The values in the table were obtained from PET-MAD-S 1.6 calculations in UPET 0.3.1 and cover the density, mean nearest-neighbour distance and formation energy of 8 crystals that contain silicon.

| crystal | density (g/cm³) | mean nearest-neighbour distance (Å) | formation energy (eV/atom) |
|---|---|---|---|
| Si21GeSn2 (Cmm2) | 2.761 | 2.373 | 0.1632 |
| SiSn7 (P3m1) | 5.337 | 2.754 | 0.0784 |
| Ti3AlSi (Pm-3m) | 3.415 | 2.484 | 0.0779 |
| HgSiSbAs (I2_12_12_1) | 6.496 | 2.519 | 0.0546 |
| WSi2 (P6_222) | 10.018 | 2.559 | -0.2393 |
| BaCaAg2Si2 (Pmm2) | 4.890 | 2.779 | -0.3289 |
| Hf2Nb3SiCN3 (Imm2) | 9.464 | 2.234 | -0.9998 |
| LaYPt4Si4 (P4mm) | 10.512 | 2.590 | -1.1740 |

A higher formation energy tended to go with a lower density in this set. The tendency did not hold for HgSiSbAs and BaCaAg2Si2. Although the formation energy of HgSiSbAs was higher (0.0546 eV/atom, compared with -0.3289 eV/atom), its density came out higher (6.496 g/cm³, compared with 4.890 g/cm³). In this set, the density was highest for LaYPt4Si4, with 10.512 g/cm³, and lowest for Si21GeSn2, with 2.761 g/cm³.